Below are formation energies for 15 crystals that contain boron, as obtained from calculations with PBE+D3(BJ) in GPAW 26.7.0. The mean atomic mass is not a calculated result. It follows from the chemical formula.

| crystal | structure | mean atomic mass (u) | formation energy (eV/atom) |
|---|---|---|---|
| AlB7N8 | Cm | 13.42 | -1.084 |
| AlB5N6 | Amm2 | 13.76 | -0.984 |
| ScB5N6 | P-62m | 15.25 | -0.968 |
| B2PN | Pmm2 | 16.65 | -0.227 |
| B4PN3 | P-6m2 | 14.53 | -0.224 |
| GaB3P4 | P-43m | 28.26 | -0.209 |
| InB3AsN3 | Pmm2 | 33.02 | -0.133 |
| AlB2P3 | P3m1 | 23.59 | 0.087 |
| ScB2As3 | P-3m1 | 48.56 | 0.095 |
| ScB2As3 | P-6m2 | 48.56 | 0.107 |
| Sc3B5Sb8 | P3m1 | 72.69 | 0.209 |
| InB2As3 | P-3m1 | 60.20 | 0.260 |
| B2SbAs3 | P-6m2 | 61.36 | 0.423 |
| B4AsPN2 | Imm2 | 22.14 | 0.467 |
| AlBP2 | P-6m2 | 24.93 | 0.546 |

The highest formation energy in the table belongs to AlBP2 (0.546 eV/atom), the lowest to AlB7N8 (-1.084 eV/atom). Crystals with a higher mean atomic mass tend to have a higher formation energy as well. The tendency does not hold for ScB2As3 (P-3m1) compared with B4AsPN2. With mean atomic mass values of 48.56 u and 22.14 u, their formation energies are 0.095 eV/atom and 0.467 eV/atom, so the formation energy of ScB2As3 (P-3m1) is lower. Sc3B5Sb8 and AlBP2 also depart from the tendency. Sc3B5Sb8 has the higher mean atomic mass, 72.69 u compared with 24.93 u, but its formation energy of 0.209 eV/atom is lower than the 0.546 eV/atom of AlBP2.